This table gives 12 nitrogen interstitials with their maximum shift of a host atom, defect formation energy and density of states near the Fermi level, calculated in the unnamed plane-wave code with PBE.

| crystal | crystal structure | defect | max. shift of a host atom (Å) | defect formation energy (eV) | DOS within 0.4 eV of the Fermi level (states/eV per atom) |
|---|---|---|---|---|---|
| ZrHfCrN3 | P3m1 | N interstitial, cell of 37 atoms | 0.73 | 2.90 | 0.284 |
| ZrTi3N4 | Cmmm | N interstitial, cell of 33 atoms | 0.65 | 3.25 | 0.385 |
| MoC | WC type | N interstitial, cell of 37 atoms | 0.61 | 3.45 | 0.228 |
| PtSb2 | Pa-3 | N interstitial, cell of 25 atoms | 0.60 | 3.46 | 0.279 |
| RuWN2 | P3m1 | N interstitial, cell of 33 atoms | 0.50 | 4.83 | 0.504 |
| Zr2HfN3 | P2/m | N interstitial, cell of 25 atoms | 0.30 | 2.96 | 0.268 |
| TiCoGe | P-62m | N interstitial, cell of 28 atoms | 0.27 | 0.95 | 0.756 |
| TaNbN | P4/nmm | N interstitial, cell of 25 atoms | 0.27 | -2.01 | 0.484 |
| W2B | I4/mcm | N interstitial, −2% biaxial strain in the (001) plane, cell of 25 atoms | 0.26 | 2.74 | 0.521 |
| FePt3 | P4/mmm | N interstitial, cell of 33 atoms | 0.13 | 2.89 | 0.936 |
| Zr2Al | I4/mcm | N interstitial, cell of 25 atoms | 0.11 | -2.72 | 0.963 |
| Ti2N | P4_2/mnm | N interstitial, cell of 25 atoms | 0.07 | 2.58 | 0.482 |

The defect formation energy of the N interstitial in RuWN2, 4.83 eV, is the highest in the table. That of the N interstitial in Zr2Al, -2.72 eV, is the lowest. On the whole, defect formation energy follows maximum shift of a host atom: the larger the maximum shift of a host atom, the higher the defect formation energy, with exceptions. The N interstitial in ZrHfCrN3 and the N interstitial in RuWN2 go against this: the N interstitial in ZrHfCrN3 has the larger maximum shift of a host atom (0.73 Å against 0.50 Å) but the lower defect formation energy (2.90 eV against 4.83 eV).

Each defect is neutral, and its energy is for atoms exchanged with the pure elements.